Calculated Poisson's ratio and heat capacity at 300 K for crystals of space group R3m

This table gives calculated Poisson's ratio and heat capacity at 300 K of 15 crystals of space group R3m. The calculations were done with PET-OMAD-S in UPET 0.3.1. The mean atomic mass needs no calculation, since it follows from each formula.

| crystal | mean atomic mass (u) | Poisson's ratio | isobaric heat capacity at 300 K (J/(K·mol of atoms)) |
|---|---|---|---|
| ZnCdSeS | 72.2 | 0.33 | 23.6 |
| AlBSbN | 43.4 | 0.26 | 18.2 |
| Al3InSb4 | 85.4 | 0.27 | 23.2 |
| GeSnSeS | 75.6 | 0.26 | 24.8 |
| GePbTeSe | 121.6 | 0.26 | 25.6 |
| GaAlSb2 | 85.1 | 0.26 | 23.4 |
| InAlN2 | 42.5 | 0.30 | 17.9 |
| Al2SbAs | 62.7 | 0.27 | 22.6 |
| AlBPN | 20.7 | 0.25 | 15.8 |
| GaInP2 | 61.6 | 0.29 | 22.4 |
| AlBAsN | 31.7 | 0.25 | 17.0 |
| GaAlN2 | 31.2 | 0.26 | 16.7 |
| GeTe | 100.1 | 0.22 | 24.6 |
| KNbO3 | 36.0 | 0.34 | 20.3 |
| ZnCdO2 | 52.4 | 0.40 | 20.9 |

The highest Poisson's ratio belongs to ZnCdO2 with 0.40, the lowest Poisson's ratio to GeTe with 0.22. Knowing the mean atomic mass of a crystal in this table says little about its Poisson's ratio. The mean Poisson's ratio is 0.25 among the 3 crystals that contain germanium and 0.29 among the others.